Table: distance to the site's neighbours and change in volume per atom of point defects in crystals that contain silicon

Below are distance to the site's neighbours and change in volume per atom of 15 point defects in crystals that contain silicon. All values come from PET-OMat-S+D3(BJ) calculations run in UPET 0.3.1.

| crystal | crystal structure | defect | mean distance to neighbours (Å) | change in volume (%) |
|---|---|---|---|---|
| SiS2 | CdI2 type | 3.12% Se | 2.424 | 0.55 |
| SiGeSn2O8 | Pmmm | Bi-doped, cell of 48 atoms | 2.153 | 1.46 |
| ZrHfSi2O8 | I-4 | Ga-doped, cell of 24 atoms | 1.851 | 2.87 |
| Si3Ge3N8 | Imm2 | B-doped, cell of 28 atoms | 1.990 | 0.80 |
| SiC | zinc blende | Li-doped, cell of 54 atoms | 2.055 | 0.72 |
| ZnSiO3 | R-3 | 7.14% Sn | 2.043 | 2.11 |
| Si4SnC5 | P3m1 | N-doped, cell of 30 atoms | 1.943 | −0.56 |
| Sr3SiO | Pnma | 25% P | 2.842 | 9.18 |
| Si5SnC6 | P3m1 | Ge-doped, cell of 48 atoms | 1.974 | 0.64 |
| TiSi2O6 | C222 | 4.17% N | 1.667 | −1.72 |
| CdCuAgSiTe4 | I-4 | V-doped, cell of 40 atoms | 2.551 | −0.01 |
| SiO2 | C2 | Ge-doped, cell of 24 atoms | 1.751 | 1.43 |
| Si2N2O | Cmc2_1 | Ga-doped, cell of 30 atoms | 1.874 | 1.77 |
| SnSiO4 | P2_1 | 6.25% F | 1.984 | 2.03 |
| Si2GeN4 | Pm | 6.25% C | 1.807 | 0.96 |

The change in volume per atom ranges from −1.72 % for TiSi2O6 with 4.17% N to 9.18 % for Sr3SiO with 25% P. In this set, the distance to the site's neighbours does not follow the change in volume per atom in any clear way.